## Table of ionisation energy, electron affinity and minimum direct gap, films with (11-20) faces

Set: 6 films with (11-20) faces. Quantities: ionisation energy, electron affinity and minimum direct gap. Source: PBE calculations in CP2K. Structures come from an earlier relaxation with LDA.

```
crystal,crystal structure,film,ionisation energy (eV),electron affinity (eV),minimum direct gap (eV)
MgGeO3(11-20),R-3,9.8 Å,6.9,4.1,2.764
Mg2SeS(11-20),R3m,18.2 Å,6.4,3.6,2.850
CdHgTeS(11-20),P3m1,8.7 Å,5.4,4.2,1.158
GaInAsN(11-20),R3m,7.4 Å,5.0,4.4,0.675
Zn3Cd2Se2S3(11-20),R3m,5.9 Å,5.9,3.7,2.188
YAlO3(11-20),P3m1,8.3 Å,4.2,1.7,2.703
```

A larger minimum direct gap usually goes with a smaller electron affinity in this table. Not all pairs follow the trend. MgGeO3(11-20) has a larger minimum direct gap than Zn3Cd2Se2S3(11-20) (2.764 eV vs. 2.188 eV). Its electron affinity is larger, though: 4.1 eV vs. 3.7 eV.